This table holds the layer spacing, energy above the bulk and mean nearest-neighbour distance for 6 sheets that contain phosphorus. None of it is measured: the numbers were computed with PET-OMAD-S+D3(BJ), using UPET.

| crystal | form | layer spacing (Å) | energy above the bulk (J/m²) | mean nearest-neighbour distance (Å) |
|---|---|---|---|---|
| GeP | 2 layers | 5.9265 | 0.87 | 2.3363 |
| AlB3P2N2 | 2 layers | 6.1149 | 0.51 | 1.6114 |
| ScNbP2Br2 | 2 layers | 5.6961 | 0.68 | 2.4853 |
| WPBr | 3 layers | 6.2453 | 1.06 | 2.4749 |
| Zn2PBr | 3 layers | 6.5350 | 0.46 | 2.3342 |
| B4PN3 | 5 layers | 3.7087 | 0.42 | 1.5087 |

On the whole, the energy above the bulk goes up as the mean nearest-neighbour distance goes up. Expect some exceptions. Take ScNbP2Br2 (mean nearest-neighbour distance 2.4853 Å, energy above the bulk 0.68 J/m²) and GeP (mean nearest-neighbour distance 2.3363 Å, energy above the bulk 0.87 J/m²). The first has the larger mean nearest-neighbour distance, but its energy above the bulk is lower, which goes against the trend.

ScNbP2Br2 and WPBr have nearly the same mean nearest-neighbour distance, 2.4853 Å and 2.4749 Å, but clearly different values of the energy above the bulk, 0.68 J/m² and 1.06 J/m². The largest mean nearest-neighbour distance belongs to ScNbP2Br2, with 2.4853 Å, and the smallest mean nearest-neighbour distance to B4PN3, with 1.5087 Å.